# Films with (001) faces: density of states near the Fermi level and work function

Logged here are 12 films with (001) faces with their density of states near the Fermi level and work function, computed at the LDA level using CP2K. These runs used structures relaxed previously with PBE.

\begin{tabular}{lrrrr}
\hline
crystal & crystal structure & film & DOS within 0.2 eV of the Fermi level (states/eV per atom) & work function (eV) \\
\hline
Ti3Se2S(001) & – & 9 Å, S at the surface & 1.15 & 4.11 \\
Ni2CuSn(001) & Cmcm & 8.6 Å & 0.62 & 4.95 \\
TiSe(001) & – & 9 Å, Se at the surface & 1.18 & 4.15 \\
TiSiGe(001) & P2/c & 6.1 Å & 0.72 & 4.74 \\
Cu2Sb(001) & P4/nmm & 12.3 Å & 0.41 & 4.79 \\
Mg2Zn(001) & C2/c & 5.0 Å & 0.47 & 3.94 \\
FeB(001) & Pnma & 8.0 Å & 0.65 & 4.89 \\
AlCu(001) & C2/m & 13.0 Å & 0.26 & 4.71 \\
Ni3Sn4(001) & C2/m & 15.3 Å & 0.61 & 4.52 \\
Cu(001) & fcc & 10.9 Å & 0.30 & 4.93 \\
MnB(001) & Pnma & 6.2 Å & 0.80 & 4.67 \\
V2Cl(001) & C222 & 5.7 Å & 2.43 & 4.96 \\
\hline
\end{tabular}

As far as this table goes, knowing the work function of a crystal tells one little about its density of states near the Fermi level. The work function is largest for V2Cl(001) (4.96 eV) and smallest for Mg2Zn(001) (3.94 eV). With a work function of 4.93 eV, Cu(001) is very near V2Cl(001) at 4.96 eV. The density of states near the Fermi level is another matter: 0.30 states/eV per atom against 2.43 states/eV per atom. Mean work function: 4.33 eV for the 3 crystals that contain titanium, 4.71 eV for all the others.